Here we gather the calculated defect formation energy and density of states near the Fermi level of 20 hydrogen interstitials. Every value was obtained with PBE using CP2K 2026.2.

```json
[
  {"crystal": "TaCu", "crystal structure": "R-3m", "defect": "H interstitial, cell of 33 atoms", "defect formation energy (eV)": -0.150, "DOS within 0.4 eV of the Fermi level (states/eV per atom)": 0.7},
  {"crystal": "TiAl4", "crystal structure": "Immm", "defect": "H interstitial, cell of 36 atoms", "defect formation energy (eV)": 0.021, "DOS within 0.4 eV of the Fermi level (states/eV per atom)": 0.6},
  {"crystal": "Ni2B", "crystal structure": "I4/mcm", "defect": "H interstitial, cell of 25 atoms", "defect formation energy (eV)": 0.454, "DOS within 0.4 eV of the Fermi level (states/eV per atom)": 0.6},
  {"crystal": "PtSb", "crystal structure": "NiAs type", "defect": "H interstitial, cell of 33 atoms", "defect formation energy (eV)": 1.172, "DOS within 0.4 eV of the Fermi level (states/eV per atom)": 0.5},
  {"crystal": "LaIn3", "crystal structure": "Cu3Au type", "defect": "H interstitial, cell of 33 atoms", "defect formation energy (eV)": 0.398, "DOS within 0.4 eV of the Fermi level (states/eV per atom)": 0.4},
  {"crystal": "TiVCN", "crystal structure": "R3m", "defect": "H interstitial, cell of 29 atoms", "defect formation energy (eV)": 1.631, "DOS within 0.4 eV of the Fermi level (states/eV per atom)": 0.4},
  {"crystal": "MoN", "crystal structure": "P6_3/mmc", "defect": "H interstitial, cell of 33 atoms", "defect formation energy (eV)": 1.728, "DOS within 0.4 eV of the Fermi level (states/eV per atom)": 0.4},
  {"crystal": "AuPdSn8", "crystal structure": "C222", "defect": "H interstitial, cell of 31 atoms", "defect formation energy (eV)": 0.768, "DOS within 0.4 eV of the Fermi level (states/eV per atom)": 0.4},
  {"crystal": "TiNb2CN2", "crystal structure": "P-3m1", "defect": "H interstitial, cell of 25 atoms", "defect formation energy (eV)": 1.990, "DOS within 0.4 eV of the Fermi level (states/eV per atom)": 0.4},
  {"crystal": "Ir3WO8", "crystal structure": "Cmmm", "defect": "H interstitial, cell of 25 atoms", "defect formation energy (eV)": 0.306, "DOS within 0.4 eV of the Fermi level (states/eV per atom)": 0.4},
  {"crystal": "Zn2Pt", "crystal structure": "antifluorite", "defect": "H interstitial, cell of 25 atoms", "defect formation energy (eV)": 0.511, "DOS within 0.4 eV of the Fermi level (states/eV per atom)": 0.3},
  {"crystal": "Pd3PtGe4", "crystal structure": "Pm", "defect": "H interstitial, cell of 33 atoms", "defect formation energy (eV)": 1.113, "DOS within 0.4 eV of the Fermi level (states/eV per atom)": 0.3},
  {"crystal": "TaSi2", "crystal structure": "P6_422", "defect": "H interstitial, cell of 28 atoms", "defect formation energy (eV)": 0.937, "DOS within 0.4 eV of the Fermi level (states/eV per atom)": 0.3},
  {"crystal": "LaC2", "crystal structure": "I4/mmm", "defect": "H interstitial, cell of 25 atoms", "defect formation energy (eV)": 0.423, "DOS within 0.4 eV of the Fermi level (states/eV per atom)": 0.3},
  {"crystal": "NbMoN2", "crystal structure": "P6_3/mmc", "defect": "H interstitial, cell of 33 atoms", "defect formation energy (eV)": 1.625, "DOS within 0.4 eV of the Fermi level (states/eV per atom)": 0.3},
  {"crystal": "Ge", "crystal structure": "R-3", "defect": "H interstitial, +1% biaxial strain in the (0001) plane, cell of 33 atoms", "defect formation energy (eV)": 0.540, "DOS within 0.4 eV of the Fermi level (states/eV per atom)": 0.2},
  {"crystal": "ReWO6", "crystal structure": "P4/mmm", "defect": "H interstitial, cell of 33 atoms", "defect formation energy (eV)": 1.835, "DOS within 0.4 eV of the Fermi level (states/eV per atom)": 0.2},
  {"crystal": "CrSi2", "crystal structure": "I4/mmm", "defect": "H interstitial, cell of 28 atoms", "defect formation energy (eV)": 1.370, "DOS within 0.4 eV of the Fermi level (states/eV per atom)": 0.2},
  {"crystal": "HfC", "crystal structure": "rock salt", "defect": "H interstitial, cell of 33 atoms", "defect formation energy (eV)": 0.809, "DOS within 0.4 eV of the Fermi level (states/eV per atom)": 0.1},
  {"crystal": "Sr3Mg3N4", "crystal structure": "P2/m", "defect": "H interstitial, cell of 31 atoms", "defect formation energy (eV)": -0.380, "DOS within 0.4 eV of the Fermi level (states/eV per atom)": 0.1}
]
```

Of all the crystals in the table, the H interstitial in TiNb2CN2 has the highest defect formation energy, at 1.990 eV, whereas the H interstitial in Sr3Mg3N4 has the lowest defect formation energy, at -0.380 eV. The defect formation energy does not appear to follow the density of states near the Fermi level in any clear way for these crystals. The 5 crystals that contain nitrogen have a mean defect formation energy of 1.319 eV, compared with 0.700 eV for the remaining ones.